# Minimum optical phonon frequency, maximum zone-centre phonon frequency without LO shift and volume per atom of crystals of space group P-3m1

The table below lists the minimum optical phonon frequency, maximum zone-centre phonon frequency without LO shift and volume per atom of 8 crystals of space group P-3m1, calculated with SevenNet-0 in SevenNet 0.13.0. Note on the columns: the mean atomic mass is obtained from the formula, not from the calculations.

| crystal | min. optical phonon at Γ (cm⁻¹) | max. phonon at Γ, no LO shift (cm⁻¹) | mean atomic mass (u) | volume per atom (Å³) |
|---|---|---|---|---|
| NaLiGe4O6 | -273.09 | 569.85 | 35 | 12.960 |
| Mg2SnSe3 | 37.34 | 273.41 | 67 | 23.418 |
| NbAl4C4 | 60.39 | 821.49 | 28 | 11.610 |
| Na5LiF6 | 63.54 | 446.05 | 20 | 12.151 |
| SrCd2P2 | 67.72 | 240.72 | 75 | 24.470 |
| Ti4Ga2CN | 70.60 | 560.02 | 45 | 13.493 |
| Si2Ge | 78.71 | 392.64 | 43 | 21.344 |
| LaYAl2O6 | 98.05 | 857.06 | 38 | 12.918 |

Crystals with a larger volume per atom tend to have a higher mean atomic mass as well. An exception: NaLiGe4O6 has a larger volume per atom than LaYAl2O6 (12.960 Å³ and 12.918 Å³), but the mean atomic mass of NaLiGe4O6, 35 u, is lower than that of LaYAl2O6, 38 u. At one end of the volume per atom range stands SrCd2P2 with 24.470 Å³. At the other end stands NbAl4C4 with 11.610 Å³.

A phonon frequency reported as negative in the table is an imaginary frequency. We conclude that the structure cannot be stable in the form considered.